The following table contains calculated electron affinity, mean nearest-neighbour distance and ionisation energy for 8 films with (001) faces. All calculations used RPBE and were run in SIESTA.

```
crystal           crystal structure                    film  electron affinity (eV)  mean nearest-neighbour distance (Å)  ionisation energy (eV)
LuN(001)                  rock salt                  11.9 Å                     2.7                                 2.35                   2.809
Zr3Hf3Se4O8(001)                  –  8 Å, Se at the surface                     4.7                                 2.22                   6.301
Zr3Hf3S4O8(001)                   –   8 Å, S at the surface                     4.7                                 2.17                   6.768
SnO2(001)                         –  8 Å, Sn at the surface                     5.8                                 2.04                   6.162
ZrHfO4(001)                       –   8 Å, O at the surface                     2.7                                 2.03                   6.076
Hf2Sn3O10(001)                    –  8 Å, Hf at the surface                     3.7                                 2.01                   4.868
Si2Sn3O10(001)                    –  8 Å, Si at the surface                     7.4                                 1.83                   7.692
ZnP2O6(001)                    C2/c                   7.1 Å                     4.5                                 1.60                   6.447
```

There is a broad tendency for the electron affinity to increase with the ionisation energy: entries with a higher ionisation energy mostly show a larger electron affinity. ZnP2O6(001) and SnO2(001) depart from this trend: ZnP2O6(001) has the higher ionisation energy (6.447 eV against 6.162 eV), yet its electron affinity is smaller (4.5 eV against 5.8 eV). The ionisation energy ranges from 2.809 eV for LuN(001) to 7.692 eV for Si2Sn3O10(001). SnO2(001) and ZrHfO4(001) have almost the same ionisation energy (6.162 eV and 6.076 eV) but clearly different values of electron affinity (5.8 eV and 2.7 eV).